### Crystals that contain magnesium: Poisson's ratio and density

The table lists the Poisson's ratio and density of 11 crystals that contain magnesium. All values were calculated with PET-MAD-S 1.6 in UPET.

| crystal | Poisson's ratio | density (g/cm³) |
|---|---|---|
| MgSc (CsCl type) | 0.244 | 2.462 |
| K6MgTe4 (P6_3mc) | 0.310 | 2.892 |
| Mg10AlIn3 (Cm) | 0.273 | 3.248 |
| MgGeCS (Pmm2) | 0.279 | 3.487 |
| RbNaMg2F6 (P4/mmm) | 0.253 | 3.593 |
| Mg3Sn (Cu3Au type) | 0.238 | 3.599 |
| Mg3Zn2CdSe3S3 (Cm) | 0.325 | 3.797 |
| MgIn4HgS8 (F-43m) | 0.345 | 4.872 |
| MgHg4S5 (I-4) | 0.387 | 6.443 |
| La4Mg3InAg8 (Pm-3m) | 0.472 | 7.082 |
| LaYMgOs (F-43m) | 0.351 | 7.816 |

The Poisson's ratio is highest for La4Mg3InAg8, 0.472, and lowest for Mg3Sn, 0.238. In most cases a higher density goes with a higher Poisson's ratio. This is a tendency, not a law. Compare Mg3Sn and K6MgTe4. The density of Mg3Sn is higher: 3.599 g/cm³ against 2.892 g/cm³. But its Poisson's ratio is lower: 0.238 against 0.310. The mean Poisson's ratio is 0.363 for the 3 crystals that contain indium, and 0.298 for the rest.